Listed below are 9 crystals of three elements with their band gap and effective hole mass. These are calculated values, obtained with PBE in GPAW. The crystal structures had been relaxed beforehand with r2SCAN.

```
crystal	band gap (eV)	hole mass (mₑ)
Cs3AuSe (P6_3/mmc)	1.831	2.90
Mg6Se5S (Cm)	2.617	0.52
Li6BiSb (P4/mmm)	0.353	0.24
Cd4HgTe5 (I-4)	0.395	0.10
YAlN2 (P4/nmm)	0.390	0.42
Be4Se3S5 (P1)	0.751	1.08
Ga2HgS4 (Ama2)	0.663	0.47
Ga2CdS4 (I-4)	2.259	0.51
PbBrCl (P4/nmm)	2.521	0.71
```

In the table, Cs3AuSe has the largest effective hole mass and Cd4HgTe5 the smallest effective hole mass, with values of 2.90 mₑ and 0.10 mₑ respectively. Crystals with a larger band gap tend, on the whole, to have a larger effective hole mass as well. An exception can be seen in Mg6Se5S, whose band gap (2.617 eV) is larger than that of Cs3AuSe (1.831 eV), while its effective hole mass (0.52 mₑ) is smaller than that of Cs3AuSe (2.90 mₑ). Of the crystals in the table, 3 contain selenium. Their mean effective hole mass is 1.50 mₑ, while that of the others is 0.41 mₑ.